We ran PBEsol calculations in VASP 6.6.1 for 7 point defects in crystals that contain tungsten, and the table gives their gap between filled and empty levels and maximum atomic spin moment. The crystal structures had been relaxed with PBE before these calculations.

| crystal | crystal structure | defect | gap between filled and empty levels (eV) | max. spin moment of an atom (μB) |
|---|---|---|---|---|
| SrWO4 | I4_1/a | W vacancy, cell of 23 atoms | 1.49 | 1.3 |
| WSiO4 | I-4m2 | Al-doped, cell of 24 atoms | 0.40 | 0.6 |
| Li2TiWO6 | R3 | Li-on-Ti antisite, cell of 40 atoms | 0.21 | 0.6 |
| W3MoO12 | P4 | 8.33% N | 0.00 | 0.4 |
| WO3 | ReO3 type | H interstitial, cell of 33 atoms | 0.02 | 0.4 |
| Ca2WMoO8 | I-4 | Y-doped, cell of 24 atoms | 0.00 | 0.3 |
| W2MoSeS5 | – | Bi-doped, sheet, cell of 27 atoms | 0.05 | 0.2 |

The 3 crystals that contain molybdenum have a mean gap between filled and empty levels of 0.02 eV. The others average 0.53 eV. In most pairs, the crystal with the larger gap between filled and empty levels also has the larger maximum atomic spin moment. Compare Bi-doped W2MoSeS5 with W3MoO12 with 8.33% N. With 0.05 eV, Bi-doped W2MoSeS5 has a larger gap between filled and empty levels than W3MoO12 with 8.33% N (0.00 eV), and still its maximum atomic spin moment of 0.2 μB is smaller than that of W3MoO12 with 8.33% N, which is 0.4 μB.